All band gap, ionisation energy and electron affinity values for the 13 films that contain gallium below were calculated in SIESTA at the PBEsol+D3(BJ) level. The crystal structures used here had been relaxed beforehand with PBEsol.

| crystal | crystal structure | film | band gap (eV) | ionisation energy (eV) | electron affinity (eV) |
|---|---|---|---|---|---|
| Ga2O3(100) | C2/m | 17.9 Å | 2.13 | 7.05 | 4.927 |
| Ga2AsP(11-20) | R3m | 5.9 Å | 0.23 | 5.10 | 4.877 |
| AlGaO3(11-20) | R3c | 9.8 Å | 2.22 | 7.08 | 4.853 |
| InGaZnO4(11-20) | R3m | 6.6 Å | 1.69 | 6.38 | 4.689 |
| Al3GaInAs5(100) | Imm2 | 8.1 Å | 0.93 | 5.03 | 4.100 |
| Ga2InSb2P(100) | I-4m2 | 4.3 Å | 0.41 | 4.46 | 4.049 |
| Ga3As2P(100) | Pmn2_1 | 7.9 Å | 1.06 | 5.02 | 3.962 |
| GaInP2(100) | Pmn2_1 | 8.0 Å | 1.30 | 5.26 | 3.956 |
| GaIn2P3(100) | I-4m2 | 8.1 Å | 1.14 | 5.08 | 3.936 |
| GaIn3N4(010) | Cm | 3.4 Å | 1.42 | 5.35 | 3.928 |
| Ga4InSb4P(010) | Cm | 8.6 Å | 0.75 | 4.58 | 3.825 |
| AlGa2Sb3(100) | Imm2 | 4.3 Å | 1.20 | 4.83 | 3.629 |
| Al2GaIn2As5(11-20) | R3m | 4.1 Å | 1.74 | 5.29 | 3.543 |

There is a general tendency for the band gap to be larger in crystals whose ionisation energy is higher. Ga2AsP(11-20) and AlGa2Sb3(100) go against this: Ga2AsP(11-20) has the higher ionisation energy of the two (5.10 eV against 4.83 eV), yet its band gap is smaller (0.23 eV against 1.20 eV).